In the following table, 10 crystals that contain cadmium are compared by their densities. These values come from calculations with PBE in the unnamed code. The mean atomic mass is included for comparison. It is found from the formula rather than from the calculations.

```
crystal              density (g/cm³)  mean atomic mass (u)
AlCd2 (cubic Laves)             6.05                 83.93
Cd2BiO2 (P6mm)                  5.52                 93.16
CdF2 (P-4m2)                    5.30                 50.14
InCd3O (P4mm)                   5.24                 93.61
CdSe4 (P-3m1)                   5.19                 85.66
Cd2H3 (R-3c)                    5.19                 45.57
Mg2ZnCd9S6O6 (P1)               4.96                 58.92
CdI4 (Pm-3m)                    4.25                124.00
Zn2CdTe3 (P6/mmm)               3.77                104.33
Li2Cd (Fd-3m)                   3.28                 42.10
```

No clear tendency links the density to the mean atomic mass in these results. InCd3O and Cd2H3 are almost equal in density, at 5.24 g/cm³ and 5.19 g/cm³, yet they differ clearly in mean atomic mass, which is 93.61 u for InCd3O and 45.57 u for Cd2H3.